# Calculated mean nearest-neighbour distance and Fermi velocity of crystals that contain palladium

The mean nearest-neighbour distance and Fermi velocity of the 12 crystals that contain palladium in the following table are calculated values, obtained with r2SCAN as implemented in VASP 6.6.1. The mean atomic mass is fixed by the formula of each crystal and is therefore not a calculated quantity.

```
crystal                mean nearest-neighbour distance (Å)  mean atomic mass (u)  mean Fermi velocity (×10⁵ m/s)
PdMoSi (half-Heusler)                                2.556                  76.8                            1.94
CoNi2Pd (F-43m)                                      2.503                  70.7                            3.52
VPd (P4/mmm)                                         2.669                  78.7                            3.97
PdRu (R-3m)                                          2.706                 103.7                            4.05
PdPt (CsCl type)                                     2.705                 150.8                            5.38
Mn2CoPd (P4/mmm)                                     2.552                  68.8                            5.61
NiPd2Sn (Heusler)                                    2.697                  97.6                            6.19
Au2PdSn (P-6m2)                                      2.755                 154.8                            7.73
InCuPd2 (Heusler)                                    2.711                  97.8                            8.52
Li2GaPd (F-43m)                                      2.615                  47.5                            9.04
PdSi (rock salt)                                     2.516                  67.3                            9.97
PdBi (CsCl type)                                     3.021                 157.7                           10.70
```

Among the entries, PdBi has the largest mean nearest-neighbour distance at 3.021 Å, while CoNi2Pd has the smallest, at 2.503 Å. The mean nearest-neighbour distance and the mean atomic mass tend to rise together: where the mean nearest-neighbour distance is larger, the mean atomic mass is mostly higher too. Li2GaPd and CoNi2Pd go against this: Li2GaPd has the larger mean nearest-neighbour distance of the two (2.615 Å against 2.503 Å), yet its mean atomic mass is lower (47.5 u against 70.7 u). Similar mean nearest-neighbour distances, 2.705 Å for PdPt and 2.697 Å for NiPd2Sn, go here with distinctly different mean atomic masses, 150.8 u and 97.6 u.